### Results for films with (0001) faces: work function and density of states near the Fermi level

The table below lists the work function and density of states near the Fermi level of 12 films with (0001) faces, all calculated with PBEsol in SIESTA 5.4.2.

```
crystal          crystal structure                              film  work function (eV)  DOS within 0.2 eV of the Fermi level (states/eV per atom)
Hf5Sn6Pb4(0001)                  –           13 Å, Pb at the surface                 3.8                                                        0.7
Ti(0001)                       hcp                             4.6 Å                 3.8                                                        2.0
Ti6SnPb(0001)                    –           10 Å, Sn at the surface                 3.9                                                        1.3
HfCu2P2(0001)                P-3m1                            12.2 Å                 4.5                                                        0.2
Ca2La3(0001)                     –           15 Å, Ca at the surface                 1.8                                                        2.1
Mg7Ag2Au3(0001)                  –           13 Å, Ag at the surface                 3.9                                                        0.4
Ge2Sn2H(0001)                    –  14 Å, H-capped, H at the surface                 4.4                                                        0.0
Mg3Sn(0001)               P6_3/mmc                             7.8 Å                 3.4                                                        0.6
ZnAlGa(0001)                  R-3m                            20.6 Å                 4.1                                                        0.3
Li2LaAu9(0001)                   –            7 Å, Li at the surface                 4.5                                                        0.3
VCrSi4(0001)                     –            8 Å, Cr at the surface                 4.5                                                        0.7
Ti6AlPb(0001)                    –           10 Å, Al at the surface                 3.9                                                        1.3
```

The density of states near the Fermi level ranges from 0.0 states/eV per atom for Ge2Sn2H(0001) up to 2.1 states/eV per atom for Ca2La3(0001). There is a rough trend that the density of states near the Fermi level is lower where the work function is larger.

Ti6SnPb(0001) and Mg3Sn(0001) do not follow this. The work function of Ti6SnPb(0001) is larger (3.9 eV versus 3.4 eV), but its density of states near the Fermi level of 1.3 states/eV per atom is higher than the 0.6 states/eV per atom of Mg3Sn(0001). The mean density of states near the Fermi level is 1.5 states/eV per atom for the 3 crystals that contain titanium and 0.6 states/eV per atom for all other crystals in the table.